## Crystals that contain germanium, calculated transverse speed of sound, volume per atom, electron–phonon coupling constant and density of states near the Fermi level

This table holds calculated transverse speed of sound, volume per atom, electron–phonon coupling constant and density of states near the Fermi level of 13 crystals that contain germanium. Method: PBEsol, program: unnamed code.

```
crystal      structure  transverse speed of sound (km/s)  volume per atom (Å³)  electron–phonon coupling λ  DOS within 0.2 eV of the Fermi level (states/eV per atom)
W2Si3Ge           Amm2                               4.2                 13.74                        0.11                                                      0.114
Ni2Pd2SiGe        P4mm                               2.7                 12.85                        0.12                                                      0.153
Sc2GeTe           R-3m                               2.8                 22.43                        0.12                                                      0.195
TaWSi2Ge2         Amm2                               3.8                 14.61                        0.23                                                      0.256
NiPtSiGe        Pmn2_1                               2.6                 14.11                        0.30                                                      0.267
Ni2SiGe           Pmm2                               2.9                 12.05                        0.22                                                      0.295
SrCuAgGe2        I-4m2                               2.4                 19.48                        0.33                                                      0.312
Ti2NbSi4Ge2       C222                               4.8                 14.54                        0.24                                                      0.313
HfTiSi2Ge2        F222                               3.6                 15.60                        0.34                                                      0.347
TaNb2Ge6          C222                               3.6                 15.85                        0.58                                                      0.395
TiWGe             I4mm                               3.1                 15.18                        0.38                                                      0.470
HfNbGe2         P4/mmm                               2.4                 18.41                        0.98                                                      0.600
NbNiGe          P6_3mc                               3.2                 14.14                        0.32                                                      0.623
```

Sorting by the volume per atom leaves the transverse speed of sound without a clear pattern. The 3 crystals that contain titanium have a mean transverse speed of sound of 3.8 km/s, the others one of 3.1 km/s.